# Electron affinity and band gap of films that contain selenium

For 6 films that contain selenium, the table gives the electron affinity and band gap as calculated with PW91 in GPAW. The geometries used here were relaxed with r2SCAN beforehand.

| crystal | crystal structure | film | electron affinity (eV) | band gap (eV) |
|---|---|---|---|---|
| TlSe(101) | I4/mcm | 10.8 Å | 4.204 | 0.68 |
| Mg2SeS(11-20) | – | 8 Å, S at the surface | 3.446 | 3.04 |
| MgSe(11-20) | – | 8 Å, Se at the surface | 3.543 | 2.87 |
| Zn2BeSeS2(11-20) | P3m1 | 3.7 Å | 3.064 | 3.24 |
| Mg2TeSe(11-20) | – | 8 Å, Te at the surface | 3.450 | 2.70 |
| GeSn2Te2Se(11-20) | P3m1 | 8.5 Å | 4.009 | 0.79 |

- At 4.204 eV, the electron affinity of TlSe(101) is the largest in the table. At 3.064 eV, that of Zn2BeSeS2(11-20) is the smallest.
- On the whole, the electron affinity is smaller where the band gap is larger.
- Not all crystals follow this. MgSe(11-20) has a larger band gap than Mg2TeSe(11-20) (2.87 eV against 2.70 eV) but a larger electron affinity (3.543 eV against 3.450 eV).